### Values of ionisation energy, minimum direct gap and electron affinity across films that contain cadmium

The table lists the ionisation energy, minimum direct gap and electron affinity of 10 films that contain cadmium, calculated with PBE+D3(BJ) in SIESTA. These calculations start from structures relaxed with PBEsol.

| crystal | crystal structure | film | ionisation energy (eV) | minimum direct gap (eV) | electron affinity (eV) |
|---|---|---|---|---|---|
| CdO(10-10) | wurtzite | 15.7 Å | 5.5 | 0.258 | 5.3 |
| MgCd4Se5(100) | I-4m2 | 4.3 Å | 5.7 | 2.308 | 3.4 |
| Cd2AsBr(11-20) | P3m1 | 6.7 Å | 5.2 | 1.266 | 3.9 |
| HgCdTe2(11-20) | P3m1 | 4.6 Å | 5.3 | 2.305 | 3.0 |
| MgZn2CdO4(010) | Cm | 6.6 Å | 5.8 | 1.597 | 4.2 |
| MgCdSe2(110) | I-42d | 8.5 Å | 6.1 | 2.270 | 3.8 |
| CdHg4Te4Se(11-20) | R3m | 4.6 Å | 5.1 | 1.796 | 3.3 |
| Be2CdHgS4(11-20) | P3m1 | 3.7 Å | 6.0 | 2.715 | 3.3 |
| CdSe(10-10) | wurtzite | 18.6 Å | 5.7 | 1.185 | 4.6 |
| ZnCdHg4Se6(010) | Cm | 12.8 Å | 5.5 | 0.785 | 4.7 |

A larger electron affinity mostly goes with a smaller minimum direct gap. MgCd4Se5(100) departs from this trend: its electron affinity of 3.4 eV exceeds the 3.3 eV of CdHg4Te4Se(11-20), yet its minimum direct gap of 2.308 eV is larger than the 1.796 eV of CdHg4Te4Se(11-20). Be2CdHgS4(11-20) has the largest minimum direct gap in the table at 2.715 eV, while CdO(10-10) has the smallest at 0.258 eV.